**Crystals of space group P-6m2: Young's modulus, maximum zone-centre phonon frequency without LO shift and elastic constant C12**

The table lists the Young's modulus, maximum zone-centre phonon frequency without LO shift and elastic constant C12 of 9 crystals of space group P-6m2, calculated with PBE+D3(BJ) in GPAW.

```
crystal  Young's modulus (GPa)  max. phonon at Γ, no LO shift (cm⁻¹)  C12 (GPa)
GaInSeS                   42.9                                326.93         25
ReSnS4                    44.2                                395.63         93
Ga2TeSe                   44.4                                297.19         21
HfMoS4                    67.7                                428.52         68
ReSeS                     74.6                                342.85         -3
Mo3SnS8                   81.7                                450.59         58
WMo3S8                   111.6                                470.04         55
WMoS4                    114.7                                467.76         54
AlBPN                    125.8                               1023.12        167
```

In most cases, a crystal with a higher Young's modulus also has a higher maximum zone-centre phonon frequency without LO shift. Compare Ga2TeSe with GaInSeS. The Young's modulus of Ga2TeSe is higher (44.4 GPa against 42.9 GPa), while its maximum zone-centre phonon frequency without LO shift is lower (297.19 cm⁻¹ against 326.93 cm⁻¹). Looking at the maximum zone-centre phonon frequency without LO shift column, the highest value belongs to AlBPN (1023.12 cm⁻¹) and the lowest to Ga2TeSe (297.19 cm⁻¹). Grouping the crystals helps here: the 3 that contain selenium have a mean maximum zone-centre phonon frequency without LO shift of 322.32 cm⁻¹, the rest a mean of 539.28 cm⁻¹.